### Crystals of space group R3m compared by band gaps

The values of band gaps in this table are calculated, not measured. They come from PBE runs in CP2K for 9 crystals of space group R3m. All calculations start from structures that had been relaxed with LDA. The mean atomic mass needs no calculation. The formula fixes it.

| crystal | mean atomic mass (u) | band gap (eV) |
|---|---|---|
| HfSi4GeN8 | 34 | 1.584 |
| Sc3GaInN5 | 39 | 1.108 |
| K2TaNbO6 | 45 | 1.974 |
| Zn5Se2S3 | 58 | 1.655 |
| CrCuSe2 | 68 | 0.000 |
| Ta2Nb2SiC3 | 76 | 0.000 |
| Ga2In2As3P | 78 | 0.000 |
| In2AsP | 84 | 0.183 |
| In4As3N | 87 | 0.000 |

The band gap tends to fall as the mean atomic mass rises. Some crystals do not follow this. In2AsP has a higher mean atomic mass than CrCuSe2, at 84 u against 68 u. Yet its band gap is larger, at 0.183 eV against 0.000 eV. Likewise, K2TaNbO6 has a higher mean atomic mass than HfSi4GeN8, at 45 u compared with 34 u. Its band gap of 1.974 eV is nevertheless larger than the 1.584 eV of HfSi4GeN8. The 3 crystals that contain arsenic have a mean band gap of 0.061 eV. The others have a mean of 1.054 eV.